Using VASP 6.6.1, I obtained the mean nearest-neighbour distance and density of states near the Fermi level of 10 films that contain copper at the PBEsol level. These calculated values are listed in the table.

```
crystal         crystal structure                    film  mean nearest-neighbour distance (Å)  DOS within 0.2 eV of the Fermi level (states/eV per atom)
NaCu4S4(11-20)              P-3m1                   3.8 Å                                2.189                                                       0.28
Ga2Cu(001)                 P4/mmm                   5.8 Å                                2.616                                                       0.49
NiCu5(100)                   C2/m                   3.8 Å                                2.425                                                       0.49
Al5Cu(100)                   Cmmm                   3.9 Å                                2.594                                                       0.58
MnAl2Cu(110)               P4/mmm                   7.9 Å                                2.526                                                       0.59
Al4CuRu(11-20)               R-3m                   6.1 Å                                2.459                                                       0.63
ZnCuSe2(11-20)                R3m                   3.9 Å                                2.303                                                       0.85
NiCu2Pt(110)                 Pmm2                   8.5 Å                                2.515                                                       1.11
Co3Cu(001)                      –  8 Å, Cu at the surface                                2.388                                                       1.13
Ti4CuAg(110)               P4/mmm                   8.2 Å                                2.650                                                       1.45
```

In this set, the density of states near the Fermi level is highest for Ti4CuAg(110) and lowest for NaCu4S4(11-20), at 1.45 states/eV per atom and 0.28 states/eV per atom respectively. The mean nearest-neighbour distances and densities of states near the Fermi level in the table do not vary together in any evident manner.